### Density and volume per atom computed for crystals with the bcc structure

This table lists the density and volume per atom of 8 crystals with the bcc structure, calculated with HSE06 in the unnamed plane-wave code.

```
crystal  density (g/cm³)  volume per atom (Å³)
Rb                  1.50                  94.4
Pb                 10.70                  32.2
Sb                  7.82                  25.9
Hf                 13.12                  22.6
Ga                  6.13                  18.9
W                  19.47                  15.7
Zn                  7.04                  15.4
Cu                  8.78                  12.0
```

No systematic connection between the density and the volume per atom is apparent in these data. To convert from atomic quantities, divide the mean atomic mass in u by the volume per atom in Å³ and multiply by 1.6605. The result is the density in g/cm³. Of the crystals listed, W has the highest density (19.47 g/cm³) and Rb the lowest (1.50 g/cm³).